For 10 crystals of four elements we calculated the band gaps with HSE06, using VASP. The results are collected in the table below. The geometries were taken from earlier relaxations performed with r2SCAN. Unlike the other columns, the mean atomic mass is obtained from the formula rather than from the calculations.

```
crystal     structure  mean atomic mass (u)  band gap (eV)
Sc2Al3InN6      P-3m1                    31            2.4
Sr2ZrTiO6       Fm-3m                    41            3.9
AlInCdO4         Imma                    45            3.0
ZrTi3Si3Ge         Pm                    49            0.0
Cu2HgSiS4      Pmn2_1                    61            1.7
MgSnSeS          Pmm2                    64            0.0
Zr2HfTiN2        Amm2                    73            0.0
Zr2TiTaN2        Amm2                    73            0.0
Au6SbAsO8         P23                    94            0.0
GaHgSbTe          R3m                   130            0.2
```

Crystals with a larger band gap generally have a lower mean atomic mass. The comparison of GaHgSbTe with ZrTi3Si3Ge runs counter to this trend. Although GaHgSbTe has the larger band gap of the two (0.2 eV against 0.0 eV), its mean atomic mass is higher (130 u against 49 u). The mean band gap is 2.3 eV for the 3 crystals that contain oxygen and 0.6 eV for those that do not. Not all of the crystals listed need be obtainable in practice. Calculations such as these do not address that question, and some of the structures exist only on paper.